**Computed surface energy, ionisation energy and band gap of films that contain magnesium**

For 9 films that contain magnesium, the table gives the surface energy, ionisation energy and band gap. These values come from calculations with HSE06, carried out in the unnamed plane-wave code.

```
crystal          crystal structure    film  surface energy (J/m²)  ionisation energy (eV)  band gap (eV)
Mg2SbN3(110)                Cmc2_1  10.2 Å                   1.76                   6.152           2.36
MgVO3(110)                    Cmcm  14.0 Å                   1.28                   5.750           3.53
Mg2InCuS4(100)               I-42m   8.4 Å                   1.15                   5.796           2.34
BaMg2As2(11-20)              P-3m1   6.7 Å                   0.74                   4.171           1.28
MgCN2(11-20)              P6_3/mmc   6.5 Å                   0.67                   6.277           4.60
Mg2CdSeS2(100)              Cmc2_1  12.3 Å                   0.55                   6.806           3.56
Mg2ZnCd2S5(100)               Imm2   8.0 Å                   0.48                   6.744           3.27
MgHgS2(010)                     Cm  10.3 Å                   0.40                   6.611           2.62
BaMgF4(010)                 Cmc2_1   7.3 Å                   0.30                   9.628           8.58
```

As a rule, though not a strict one, the crystals with a higher surface energy are those with a lower ionisation energy. Mg2SbN3(110) does not fit this tendency: its surface energy is higher than that of BaMg2As2(11-20) (1.76 J/m² against 0.74 J/m²), yet its ionisation energy is higher (6.152 eV against 4.171 eV). Of all the crystals listed, Mg2SbN3(110) has the highest surface energy (1.76 J/m²) and BaMgF4(010) the lowest (0.30 J/m²).